For 6 crystals that contain rhodium, the density and volume per atom were calculated with RPBE, using VASP. The results are given in the table below. The column of mean atomic mass requires no calculation, as it is determined by the formula.

| crystal | density (g/cm³) | mean atomic mass (u) | volume per atom (Å³) |
|---|---|---|---|
| PtRh (rock salt) | 14.06 | 149 | 17.6 |
| AgRh (WC type) | 10.76 | 105 | 16.3 |
| NbRh (P4/mmm) | 10.10 | 98 | 16.1 |
| LaRhGe3 (I4mm) | 7.38 | 92 | 20.7 |
| CeRh3B2 (P6/mmm) | 9.51 | 78 | 13.7 |
| RhO2 (fluorite) | 7.39 | 45 | 10.1 |

In most cases, the crystals with a higher mean atomic mass are also those with a larger volume per atom. An exception is found in AgRh and LaRhGe3: although the mean atomic mass of AgRh is higher (105 u against 92 u), its volume per atom is smaller than that of LaRhGe3 (16.3 Å³ against 20.7 Å³). The volume per atom is largest for LaRhGe3, at 20.7 Å³, and smallest for RhO2, at 10.1 Å³.